## Table of shear modulus, Debye temperature and formation energy for crystals of space group Imm2

We calculated the shear modulus, Debye temperature and formation energy of 12 crystals of space group Imm2 with PET-MAD-S 1.6 in UPET 0.3.1. The results are collected in the table. The mean atomic mass is derived from the composition and does not depend on the calculations.

| crystal | shear modulus (GPa) | mean atomic mass (u) | elastic Debye temperature (K) | formation energy (eV/atom) |
|---|---|---|---|---|
| TiMoN2 | 205.03 | 43.0 | 814 | -1.2359 |
| Zr2HfTiN4 | 171.32 | 58.1 | 657 | -1.9105 |
| ZrHf3NbC3N2 | 160.37 | 78.4 | 553 | -1.3960 |
| NbMoN2 | 146.92 | 54.2 | 623 | -0.9015 |
| YScInN3 | 107.21 | 48.5 | 585 | -1.3642 |
| TaNb5P6 | 99.20 | 69.3 | 487 | -1.0942 |
| Zn2BeS3 | 44.00 | 39.3 | 439 | -1.0960 |
| Si3Ge2Sn | 40.64 | 58.0 | 363 | 0.0807 |
| Al2Ga3Sb3P2 | 35.54 | 69.0 | 315 | -0.3204 |
| In5SbP4 | 27.83 | 82.0 | 261 | -0.3205 |
| In5Sb3P2 | 23.71 | 100.1 | 222 | -0.2563 |
| Al2GaIn5Sb8 | 22.03 | 104.5 | 212 | -0.2303 |

The Debye temperature ranges from 212 K for Al2GaIn5Sb8 to 814 K for TiMoN2. In general, the shear modulus is higher where the Debye temperature is higher.

NbMoN2 does not follow this tendency: its Debye temperature is higher than that of ZrHf3NbC3N2 (623 K compared with 553 K), yet its shear modulus is lower (146.92 GPa compared with 160.37 GPa). The 5 crystals that contain nitrogen have a mean Debye temperature of 646 K. For the others, the mean is 328 K.